I ran PET-OMat-S calculations in UPET 0.3.1 for 10 crystals that contain ruthenium. The table gives their densities. The mean atomic mass is not a result of the calculations. It follows from the formula.

\begin{tabular}{lrrr}
\hline
crystal & structure & density (g/cm³) & mean atomic mass (u) \\
\hline
IrRu5 & P-6m2 & 13.90 & 116.26 \\
TiTaNb5Ru7 & Amm2 & 10.43 & 100.06 \\
RuGe & CsCl type & 10.31 & 86.85 \\
Co6RhRu & Pmm2 & 9.82 & 69.70 \\
MnFeNi5Ru & Pmm2 & 9.11 & 63.16 \\
RuN & P-62m & 8.81 & 57.54 \\
V2IrRuO6 & R3 & 7.62 & 49.12 \\
Al3CoRu2 & P-3m1 & 7.29 & 57.00 \\
BaYCuRuO5 & P4mm & 6.54 & 52.32 \\
Al5Ag2IrRu & Pmm2 & 6.38 & 71.55 \\
\hline
\end{tabular}

IrRu5 has the highest density in the table, at 13.90 g/cm³. Al5Ag2IrRu has the lowest, at 6.38 g/cm³. Crystals with a higher density mostly have a higher mean atomic mass as well. It is a tendency, not a strict rule. RuN is one case that doesn't fit. Its density of 8.81 g/cm³ is higher than the 6.38 g/cm³ of Al5Ag2IrRu. Its mean atomic mass of 57.54 u is lower than the 71.55 u of Al5Ag2IrRu. The lower density of Al5Ag2IrRu comes from how much room its atoms take. Its volume per atom is 18.619 Å³, compared with 10.840 Å³ for RuN. This holds even though its atoms are heavier. Density is mean atomic mass divided by volume per atom, and here the volume ratio is larger than the mass ratio.